**Calculated values of formation energy and band gap across crystals of four elements**

The table below lists the formation energy and band gap of 11 crystals of four elements, calculated with r2SCAN in VASP 6.6.1.

| crystal | formation energy (eV/atom) | band gap (eV) |
|---|---|---|
| LuInSi2O7 (C2) | −3.03 | 4.20 |
| Cs3BiAs2F18 (P-3) | −2.58 | 3.83 |
| CsRbZrCl6 (F-43m) | −2.29 | 4.07 |
| AlAgW2O8 (P2/c) | −2.27 | 2.42 |
| CsKICl (R3m) | −2.02 | 4.36 |
| Sc3AlGaN5 (I4mm) | −1.55 | 0.74 |
| ZrBN2Cl (I-4m2) | −1.39 | 2.98 |
| Al5NiCuRu3 (Pm) | −0.71 | 0.00 |
| MgCd2Hg3S6 (P3m1) | −0.63 | 0.59 |
| Ti2TaVSi8 (C222) | −0.48 | 0.00 |
| Al8Sb3As2P3 (Pm) | −0.47 | 0.97 |

Averaged over the 3 crystals that contain caesium, the band gap is 4.09 eV. The remaining crystals average 1.49 eV. There is a broad tendency for a higher formation energy to go with a smaller band gap. For CsKICl and Cs3BiAs2F18 the pattern is reversed: CsKICl has the higher formation energy (−2.02 eV/atom vs −2.58 eV/atom) but the larger band gap (4.36 eV vs 3.83 eV).